**Table of band gap and formation energy for crystals of space group P4_2/nmc**

None of the values in this table are measured. The band gap and formation energy of these 6 crystals of space group P4_2/nmc come from PBE+D3(BJ) calculations carried out in GPAW. Do not confuse the mean atomic mass with the calculated values. It is taken from the formula.

```
crystal  mean atomic mass (u)  band gap (eV)  formation energy (eV/atom)
ZrS2                     51.8          0.783                     -1.5181
GeO2                     34.9          2.133                     -1.4987
ZrSe2                    83.1          0.440                     -1.1089
SiS2                     30.7          1.514                     -0.6995
GeS2                     45.6          1.036                     -0.4121
GeTe2                   109.3          0.000                      0.0445
```

As a rule, the crystals with a larger band gap have a lower mean atomic mass, though the rule is not strict. GeO2 and SiS2 run against this: GeO2 has the larger band gap (2.133 eV against 1.514 eV), yet its mean atomic mass is higher (34.9 u against 30.7 u). Of all the crystals listed, GeO2 has the largest band gap (2.133 eV) and GeTe2 the smallest (0.000 eV). As a rule, band gaps from PBE+D3(BJ) are smaller than those found by measurement.